The values in the table were not taken from experiment but calculated with PBEsol in VASP: they gave the density of states near the Fermi level and formation energy of 11 crystals of space group P4/mmm. The mean atomic mass needed no calculation of the kind described above, since it followed from the formula alone.

```
crystal,DOS within 0.2 eV of the Fermi level (states/eV per atom),formation energy (eV/atom),mean atomic mass (u)
Ni8AsC,1.4,0.60,56
ZnHg3Te3Se,0.5,-0.07,141
LiCo4Bi2P,1.1,-0.10,86
Ta3NbMo4,0.6,-0.17,127
BaMg4Si3,0.2,-0.30,40
CoPtSn4,0.3,-0.31,121
VRuSi4,0.5,-0.32,44
Li5MoAs2N,0.4,-0.52,33
Ba2ZrSnSe6,0.4,-1.21,96
K2TiWO6,0.1,-2.46,41
K2HfMoO6,0.1,-2.50,45
```

The table showed a tendency for the formation energy to be higher in crystals whose density of states near the Fermi level was higher. Comparing Li5MoAs2N with BaMg4Si3 gave a counterexample. The density of states near the Fermi level of Li5MoAs2N, 0.4 states/eV per atom, was higher than that of BaMg4Si3, 0.2 states/eV per atom, whereas its formation energy, -0.52 eV/atom, was lower than the -0.30 eV/atom found for BaMg4Si3.

It should be kept in mind that calculations like these do not show whether all of these crystals can be made. Some exist only on paper.